## Computed gap between filled and empty levels and maximum atomic spin moment for a set of point defects in crystals that contain silicon

Listed: gap between filled and empty levels and maximum atomic spin moment of 7 point defects in crystals that contain silicon. All values were calculated with RPBE in Quantum ESPRESSO 7.5. The calculations used structures previously relaxed with PBEsol.

| crystal | crystal structure | defect | gap between filled and empty levels (eV) | max. spin moment of an atom (μB) |
|---|---|---|---|---|
| Mg2SiSnN4 | I-4 | Sn vacancy, cell of 31 atoms | 0.41 | 0.5 |
| Si3N4 | P6_3/m | 6.25% C | 0.71 | 0.4 |
| HfSiO4 | I4_1/a | H interstitial, cell of 25 atoms | 0.00 | 0.1 |
| Si3Ge3N8 | P-6 | N vacancy (next to 3 Si), cell of 27 atoms | 0.00 | 0.0 |
| SiGeO4 | C222_1 | Sb-doped, cell of 24 atoms | 0.64 | 0.2 |
| ZnSiO3 | Imm2 | Zn vacancy, cell of 29 atoms | 0.00 | 0.3 |
| Si3GeO8 | C2 | Si vacancy (site 1 of 2), cell of 23 atoms | 1.15 | 0.8 |

Where the gap between filled and empty levels is larger, the maximum atomic spin moment is mostly larger too. Si3N4 with 6.25% C and the Sn vacancy in Mg2SiSnN4 run against this. Si3N4 with 6.25% C has the larger gap between filled and empty levels (0.71 eV against 0.41 eV), but its maximum atomic spin moment, 0.4 μB, is smaller than the 0.5 μB of the Sn vacancy in Mg2SiSnN4.